For 15 films with (11-20) faces, band gap and ionisation energy were calculated with vdW-DF, using SIESTA 5.4.2. The table gives the results. The crystal structures were relaxed beforehand with PBEsol.

```
crystal          crystal structure                    film  band gap (eV)  ionisation energy (eV)
GaAlN2(11-20)                 P3m1                   4.7 Å            1.7                     5.5
MgAlGaO4(11-20)                R3m                   7.9 Å            2.6                     5.8
B2PN(11-20)                    R3m                   5.8 Å            1.3                     5.5
Na3LiS4(11-20)               P-6m2                  10.8 Å            1.2                     4.1
AlGaSbP(11-20)                   –  8 Å, Sb at the surface            0.3                     4.1
AlGaO3(11-20)                  R3c                   4.9 Å            2.1                     6.9
MgZn3O4(11-20)                P3m1                   6.5 Å            2.1                     5.8
InGaZnO4(11-20)                R3m                   6.6 Å            1.8                     6.5
NaInSe2(11-20)                R-3m                   4.0 Å            2.4                     5.7
GaAlP2(11-20)                    –   8 Å, P at the surface            1.4                     5.6
AlGaAsP(11-20)                   –  8 Å, As at the surface            1.2                     5.3
ZnGeO3(11-20)                  R-3                   7.5 Å            2.1                     7.2
AlInO3(11-20)                  R3c                  10.3 Å            1.9                     6.7
K4PdPt(11-20)                 R-3m                   5.4 Å            1.0                     2.2
AlGaPN(11-20)                    –   8 Å, N at the surface            0.2                     5.0
```

The table shows a tendency: a higher ionisation energy goes mostly with a larger band gap. Against the trend, AlInO3(11-20) has a higher ionisation energy than NaInSe2(11-20), 6.7 eV against 5.7 eV, and a band gap that is smaller, 1.9 eV against 2.4 eV. With ionisation energy values of 5.7 eV and 5.6 eV, NaInSe2(11-20) and GaAlP2(11-20) are almost alike. In band gap they are not: 2.4 eV against 1.4 eV.